Listed below are 6 elemental crystals together with their degree of spin polarisation near the Fermi level and density of states near the Fermi level. All values were calculated with WC using Elk. All structures had been relaxed beforehand, with PBEsol.

| crystal | structure | degree of spin polarisation (%) | DOS within 0.2 eV of the Fermi level (states/eV per atom) |
|---|---|---|---|
| Fe | bcc | 43 | 0.948 |
| Ni | bcc | 52 | 1.691 |
| Co | hcp | 59 | 0.838 |
| Co | fcc | 72 | 1.141 |
| Er | hcp | 82 | 7.827 |
| Ni | hcp | 82 | 1.970 |

In general, the density of states near the Fermi level is higher where the degree of spin polarisation near the Fermi level is higher. Co (hcp) and Fe go against this. Although the degree of spin polarisation near the Fermi level of Co (hcp) (59 %) is higher than that of Fe (43 %), a lower density of states near the Fermi level is obtained for Co (hcp): 0.838 states/eV per atom against 0.948 states/eV per atom. Among the listed crystals, 3 have the hcp structure. Their mean density of states near the Fermi level is 3.545 states/eV per atom, against 1.260 states/eV per atom for the others.